For 16 point defects in crystals that contain chromium, the maximum shift of a host atom and maximum atomic spin moment given here were computed at the PBEsol level using the unnamed code.

| crystal | crystal structure | defect | max. shift of a host atom (Å) | max. spin moment of an atom (μB) |
|---|---|---|---|---|
| CrAlMoC | P6_3mc | Al-on-Mo antisite, cell of 32 atoms | 0.077 | 0.5 |
| ZrCr2N3 | I4/mmm | N vacancy (next to 5 Cr and 1 Zr), cell of 23 atoms | 0.079 | 2.2 |
| CrSi | P2_13 | H interstitial, cell of 33 atoms | 0.083 | 0.0 |
| Zr4CrN5 | Immm | Zr vacancy (site 1 of 2), cell of 29 atoms | 0.101 | 2.3 |
| VCrO3 | R3c | Cr vacancy, cell of 39 atoms | 0.129 | 2.1 |
| MgCr2O4 | I4_1/amd | O vacancy, cell of 27 atoms | 0.132 | 2.3 |
| CrPt | P4/mmm | Cr-on-Pt antisite, cell of 32 atoms | 0.136 | 0.9 |
| CrF3 | R-3c | Cr interstitial, cell of 33 atoms | 0.165 | 3.1 |
| Sr2CrClO4 | Pbcm | O vacancy (site 2 of 2), cell of 31 atoms | 0.187 | 1.6 |
| Rb3Cr2Cl9 | P6_3/mmc | Cr interstitial, cell of 29 atoms | 0.224 | 3.5 |
| MnCrO4 | Cmmm | O vacancy (next to 1 Cr and 2 Mn), cell of 23 atoms | 0.272 | 2.3 |
| MnCr2O4 | spinel | O vacancy (site 2 of 2), cell of 27 atoms | 0.283 | 3.8 |
| CrCuS2 | R3m | S-on-Cu antisite, cell of 28 atoms | 0.335 | 2.6 |
| Mg6ZnCrO8 | P4/mmm | Li interstitial, cell of 33 atoms | 0.466 | 2.9 |
| TaCr3Ag2S8 | R-3m | Ag-on-S antisite (next to 1 Ag, 2 Cr and 1 Ta), cell of 28 atoms | 0.531 | 2.8 |
| Cr2F5 | C2/c | Cr vacancy (4-fold site), cell of 27 atoms | 0.689 | 2.9 |

- The largest maximum shift of a host atom in the table belongs to the Cr vacancy in Cr2F5 (0.689 Å), and the smallest to the Al-on-Mo antisite in CrAlMoC (0.077 Å).
- There is a general tendency for the maximum shift of a host atom to increase along with the maximum atomic spin moment, with some departures from it.
- The trend does not hold for the Zr vacancy in Zr4CrN5 and the O vacancy in Sr2CrClO4. Although the maximum atomic spin moment of the Zr vacancy in Zr4CrN5 is larger (2.3 μB compared with 1.6 μB), its maximum shift of a host atom of 0.101 Å is smaller than the 0.187 Å of the O vacancy in Sr2CrClO4.